**Crystals that contain lead: transverse speed of sound, elastic constant C11 and maximum zone-centre phonon frequency without LO shift**

The table lists the transverse speed of sound, elastic constant C11 and maximum zone-centre phonon frequency without LO shift of 12 crystals that contain lead, all calculated with PBEsol in VASP.

| crystal | structure | transverse speed of sound (km/s) | C11 (GPa) | max. phonon at Γ, no LO shift (cm⁻¹) |
|---|---|---|---|---|
| SiPb2 | fluorite | 0.859 | 64 | 172.61 |
| Au2Pb | cubic Laves | 1.205 | 130 | 184.99 |
| CdPb3Te2Se2 | R3m | 1.598 | 78 | 140.60 |
| CaPb2P2 | P-3m1 | 1.740 | 83 | 282.25 |
| GePbSeS | R3m | 1.856 | 97 | 200.10 |
| Pb5Se4S | I4/mmm | 1.929 | 94 | 184.18 |
| Sn2Pb3Se3S2 | R3m | 2.077 | 96 | 217.89 |
| ZnPbP2 | P-4m2 | 2.359 | 114 | 313.35 |
| BaNb2PbO6 | Fm-3m | 2.908 | 351 | 720.69 |
| SnPbO3 | cubic perovskite | 3.068 | 294 | 677.26 |
| GePbC2 | P-4m2 | 3.298 | 284 | 632.46 |
| BaTi2PbO6 | Fm-3m | 3.862 | 314 | 766.24 |

The highest transverse speed of sound belongs to BaTi2PbO6 (3.862 km/s) and the lowest to SiPb2 (0.859 km/s). On the whole, the maximum zone-centre phonon frequency without LO shift is higher where the transverse speed of sound is higher. The tendency fails for Pb5Se4S relative to CaPb2P2: the transverse speed of sound is higher for Pb5Se4S (1.929 km/s, as against 1.740 km/s), whereas the maximum zone-centre phonon frequency without LO shift is lower (184.18 cm⁻¹, as against 282.25 cm⁻¹). The same holds for GePbC2 relative to BaNb2PbO6. Its transverse speed of sound is higher (3.298 km/s against 2.908 km/s), while its maximum zone-centre phonon frequency without LO shift is lower (632.46 cm⁻¹ against 720.69 cm⁻¹). Dividing the table by whether the crystals contain oxygen gives a mean transverse speed of sound of 3.279 km/s for the 3 that do and 1.880 km/s for those that do not.